**Computed formation energies for crystals of two elements**

For this numerical experiment the formation energies of 12 crystals of two elements were calculated with PBE, using Quantum ESPRESSO, and the results are collected in the following table. The column giving the mean atomic mass is determined by the formula of each crystal rather than by the calculations.

| crystal | mean atomic mass (u) | formation energy (eV/atom) |
|---|---|---|
| Hf3N4 (I-43d) | 84.50 | -1.47 |
| Fe3O5 (Amm2) | 30.94 | -1.18 |
| TaN (I4_1md) | 97.48 | -1.12 |
| LaSb2 (Cmce) | 127.48 | -0.87 |
| AlCo (Pmm2) | 42.96 | -0.26 |
| Al5Mo (P6_322) | 38.48 | -0.24 |
| LiC6 (P6/mmm) | 11.29 | -0.12 |
| Cu3Pt2 (I4/mmm) | 116.16 | -0.07 |
| CuAu2 (P-3m1) | 152.50 | -0.01 |
| Hf2Nb3 (Fmmm) | 127.14 | 0.10 |
| NiRu (P4/mmm) | 79.88 | 0.16 |
| NbCu2 (P6_422) | 73.33 | 0.21 |

Within the table, NbCu2 has the highest formation energy, at 0.21 eV/atom, while Hf3N4 has the lowest, at -1.47 eV/atom. In the present set, the mean atomic mass varies without any clear dependence on the formation energy. If only the 3 crystals that contain copper are considered, the average formation energy is 0.04 eV/atom, whereas the other crystals give an average of -0.56 eV/atom.